Using SIESTA with PBE, the volume per atom and density were calculated for 9 crystals of space group P2_1/m, and the table below gives the values. Derived from the formula alone, the mean atomic mass is not a calculated result.

| crystal | mean atomic mass (u) | volume per atom (Å³) | density (g/cm³) |
|---|---|---|---|
| Ni2SiGe | 55 | 13.109 | 6.9 |
| CoNiSiGe | 55 | 12.937 | 7.0 |
| NiPdSi2 | 55 | 13.768 | 6.7 |
| NiMoSiGe | 64 | 14.608 | 7.3 |
| Pd2SiGe | 78 | 15.885 | 8.2 |
| CuPd2Sn | 99 | 15.994 | 10.3 |
| NiPtGe2 | 100 | 15.463 | 10.7 |
| Pt2SiGe | 123 | 16.240 | 12.5 |
| BiSb | 165 | 35.195 | 7.8 |

Where the mean atomic mass is higher, the volume per atom is mostly larger too. Against this trend, NiPtGe2 has a higher mean atomic mass than Pd2SiGe (100 u and 78 u), but a volume per atom that is smaller, 15.463 Å³ as opposed to 15.885 Å³. BiSb has the largest volume per atom in the table, 35.195 Å³, and CoNiSiGe the smallest volume per atom, 12.937 Å³.